### Calculated formation energy and mean nearest-neighbour distance of crystals that contain antimony

All values in the table were calculated with PBE in Quantum ESPRESSO 7.5 and give the formation energy and mean nearest-neighbour distance of 16 crystals that contain antimony.

| crystal | formation energy (eV/atom) | mean nearest-neighbour distance (Å) |
|---|---|---|
| SiSb2O5 (Cmc2_1) | -1.787 | 1.84 |
| SrSbO3 (cubic perovskite) | -1.896 | 2.29 |
| Ga5SbP4 (Imm2) | -0.339 | 2.41 |
| Ga3SbP2 (P3m1) | -0.264 | 2.43 |
| Al3SbAs2P2 (Fmm2) | -0.251 | 2.44 |
| LaSbSe2O (P4/nmm) | -1.680 | 2.57 |
| Ga2Pt3Sb2 (C2/m) | -0.479 | 2.60 |
| MnCu3Sb2 (P4mm) | 0.064 | 2.65 |
| GaIn4Sb3P2 (R3m) | -0.138 | 2.65 |
| In4Sb2AsP (P-42m) | -0.141 | 2.70 |
| GaInSb2 (P3m1) | -0.110 | 2.74 |
| In4Sb3As (P-43m) | -0.141 | 2.78 |
| Ta2AgSb3 (P-4m2) | 0.065 | 2.87 |
| InGeSbTe4 (I-4m2) | -0.058 | 2.95 |
| LiAu2Sb2 (I4/mmm) | -0.076 | 2.95 |
| Pb2SbBr (P4/mmm) | -0.281 | 3.18 |

- Ta2AgSb3 has the highest formation energy in the table (0.065 eV/atom), and SrSbO3 has the lowest formation energy (-1.896 eV/atom).
- Crystals with a larger mean nearest-neighbour distance tend to have a higher formation energy.
- Against this tendency, Pb2SbBr has a larger mean nearest-neighbour distance than MnCu3Sb2 (3.18 Å and 2.65 Å) and still a lower formation energy (-0.281 eV/atom and 0.064 eV/atom).
- Averaged over the 3 crystals that contain oxygen, the formation energy is -1.788 eV/atom. The remaining crystals average -0.165 eV/atom.